Crystals of space group I4_1/amd: calculated bulk modulus, maximum zone-centre phonon frequency without LO shift and Young's modulus

The table below collects the calculated bulk modulus, maximum zone-centre phonon frequency without LO shift and Young's modulus of 9 crystals of space group I4_1/amd, obtained with PET-OMAD-S in UPET. The mean atomic mass in the table is not a result of the calculations but follows from the formula.

| crystal | bulk modulus (GPa) | max. phonon at Γ, no LO shift (cm⁻¹) | mean atomic mass (u) | Young's modulus (GPa) |
|---|---|---|---|---|
| InPO4 | 149.15 | 1029 | 35.0 | 164.1 |
| ScAsO4 | 148.25 | 877 | 30.6 | 181.7 |
| LuVO4 | 111.40 | 853 | 48.3 | 127.3 |
| CrB | 276.66 | 831 | 31.4 | 487.6 |
| MoB | 282.75 | 659 | 53.4 | 435.9 |
| WB | 312.71 | 631 | 97.3 | 453.4 |
| TiNbC2 | 254.92 | 618 | 41.2 | 387.1 |
| Ge2Sn | 53.09 | 244 | 88.0 | 69.2 |
| Ge | 77.38 | 172 | 72.6 | 93.1 |

Between Ge2Sn and WB lies the full spread in bulk modulus, from 53.09 GPa to 312.71 GPa. In general, a higher bulk modulus goes together with a higher Young's modulus, though not in every case. For InPO4, the bulk modulus of 149.15 GPa exceeds the 148.25 GPa of ScAsO4, yet its Young's modulus is lower, 164.1 GPa against 181.7 GPa, contrary to the trend. Going down the group in the series CrB 276.66 GPa, MoB 282.75 GPa, WB 312.71 GPa, the bulk modulus increases throughout. The 3 crystals that contain boron have a mean bulk modulus of 290.71 GPa, the others one of 132.37 GPa.